## Computed ionisation energy and minimum direct gap: films that contain indium

In this example we computed the ionisation energy and minimum direct gap of 12 films that contain indium. Every calculation used LDA and was run in GPAW. All structures had been relaxed with PBEsol before we ran the calculations described here.

\begin{tabular}{lrrrr}
\hline
crystal & crystal structure & film & ionisation energy (eV) & minimum direct gap (eV) \\
\hline
Ga3InO6(100) & – & 12 Å, In at the surface & 7.1 & 2.1 \\
In2PN(11-20) & R3m & 3.8 Å & 5.5 & 1.8 \\
Ga3InSb2AsP(010) & Cm & 4.2 Å & 5.1 & 1.6 \\
LiInO2(11-20) & R-3m & 6.4 Å & 5.9 & 1.6 \\
InP(110) & zinc blende & 8.3 Å & 5.4 & 1.3 \\
Al3GaIn2N6(10-10) & – & 9 Å, In at the surface & 5.5 & 1.2 \\
Ga2In2Sb3P(11-20) & – & 9 Å, P at the surface & 5.1 & 1.0 \\
NaInSe2(11-20) & R-3m & 5.9 Å & 4.8 & 0.7 \\
AlInSbAs(11-20) & P3m1 & 13.0 Å & 5.0 & 0.7 \\
InAs(110) & zinc blende & 10.7 Å & 5.0 & 0.6 \\
Sc2AlIn3N6(010) & – & 10 Å, N at the surface & 4.3 & 0.4 \\
In2CS(11-20) & R3m & 5.7 Å & 4.9 & 0.4 \\
\hline
\end{tabular}

The minimum direct gap and the ionisation energy tended to move together. Crystals whose minimum direct gap was larger mostly had an ionisation energy that was higher. Not all crystals followed this. Compared with Al3GaIn2N6(10-10), Ga3InSb2AsP(010) had a larger minimum direct gap, 1.6 eV against 1.2 eV, and still a lower ionisation energy, 5.1 eV against 5.5 eV.